Here are the density and mean nearest-neighbour distance I calculated for 18 crystals of space group P4/mmm that contain molybdenum, using PBEsol as implemented in VASP 6.6.1.

```
crystal     density (g/cm³)  mean nearest-neighbour distance (Å)
Cr2MoO9                3.88                               1.8118
Al8NiCuMo2             4.27                               2.5404
W3MoS12                4.30                               2.3154
WMoSe6                 5.35                               2.4418
W3MoSe12               5.67                               2.4410
W3MoO12                6.33                               1.9003
BaSrMo2O6              6.72                               2.1488
Al2Co3Mo               7.77                               2.4556
TiMo3                  9.13                               2.7011
ZrHfMo2N4             10.02                               2.1918
CoMo3                 10.15                               2.6431
PdRuMo2               11.06                               2.5891
NbWMo2                12.25                               2.7430
Ta2VMo3               12.43                               2.7128
TiTaW2Mo4             13.02                               2.7250
WMo2                  13.44                               2.7180
TaW2Mo                16.70                               2.7507
Pt2WMo                18.52                               2.7081
```

The largest mean nearest-neighbour distance belongs to TaW2Mo and the smallest mean nearest-neighbour distance belongs to Cr2MoO9, with values of 2.7507 Å and 1.8118 Å. The mean nearest-neighbour distance follows the density fairly well, in the sense that crystals whose density is higher mostly have a larger mean nearest-neighbour distance too. BaSrMo2O6 and Al8NiCuMo2 go against the trend. With a density of 6.72 g/cm³, BaSrMo2O6 lies above Al8NiCuMo2 at 4.27 g/cm³, while its mean nearest-neighbour distance is smaller, at 2.1488 Å against 2.5404 Å. Pt2WMo is likewise out of line when set next to NbWMo2. It has the higher density of the two (18.52 g/cm³, against 12.25 g/cm³ for NbWMo2), while its mean nearest-neighbour distance of 2.7081 Å is smaller than the 2.7430 Å found for NbWMo2. With each step down the group for the one element that changes, the mean nearest-neighbour distance increases, as the series W3MoO12 1.9003 Å, W3MoS12 2.3154 Å, W3MoSe12 2.4410 Å shows.